This table lists the shear modulus, minimum direct gap and bulk modulus of 9 crystals that contain selenium, as calculated with PBE+D3(BJ) in GPAW 26.7.0.

```
crystal    structure  shear modulus (GPa)  minimum direct gap (eV)  bulk modulus (GPa)
Cu2WSe2S2         P2                   19                     1.41                  29
Cu2WSe2S2       Fmm2                   22                     1.35                  32
WMoSe3S           Cm                   44                     1.27                  59
SeS               C2                   14                     1.23                  22
Al2TeSe        P-6m2                   17                     1.23                  29
ZrHf2Se6       P-31m                   27                     1.14                  37
ZrSeS          P-3m1                   27                     1.11                  38
ZnCdSe2        P-4m2                   16                     0.82                  31
GaSe          P6_3mc                   19                     0.82                  32
```

Bulk modulus and shear modulus tend to rise together here: a higher shear modulus mostly comes with a higher bulk modulus. Not every pair follows this. For Cu2WSe2S2 (P2), the shear modulus is higher than for ZnCdSe2 (19 GPa against 16 GPa), but the bulk modulus is lower (29 GPa against 31 GPa). Averaged over the 3 crystals that contain tungsten, the shear modulus is 28 GPa. For the rest it is 20 GPa. With 44 GPa, WMoSe3S has the highest shear modulus listed, while SeS has the lowest at 14 GPa.